Calculated change in volume per atom and density of states near the Fermi level: zirconium-doped crystals

For each of 8 zirconium-doped crystals, the table gives change in volume per atom and density of states near the Fermi level. These are r2SCAN results obtained with VASP.

```
crystal,crystal structure,defect,change in volume (%),DOS within 0.4 eV of the Fermi level (states/eV per atom)
PaPt3,P6_3/mmc,"Zr-doped, cell of 24 atoms",-1.5,0.452
Hf5N4,R-3m,"Zr-doped, cell of 36 atoms",0.3,0.402
Hf4CN3,Pm-3m,"Zr-doped, cell of 32 atoms",0.3,0.269
Hf2CN,R-3m,"Zr-doped, cell of 28 atoms",0.4,0.206
HfTi2N3,I4/mmm,"Zr-doped, cell of 30 atoms",0.4,0.382
LiGa3,Cu3Au type,"Zr-doped, cell of 32 atoms",0.5,0.331
NbRh,P4/mmm,"Zr-doped, cell of 32 atoms",0.8,0.830
NbB2,P6/mmm,"Zr-doped, cell of 24 atoms",1.3,0.311
```

Change in volume per atom and density of states near the Fermi level show no clear relation in this table. Zr-doped NbB2 has the largest change in volume per atom in the table (1.3 %), Zr-doped PaPt3 the smallest (-1.5 %).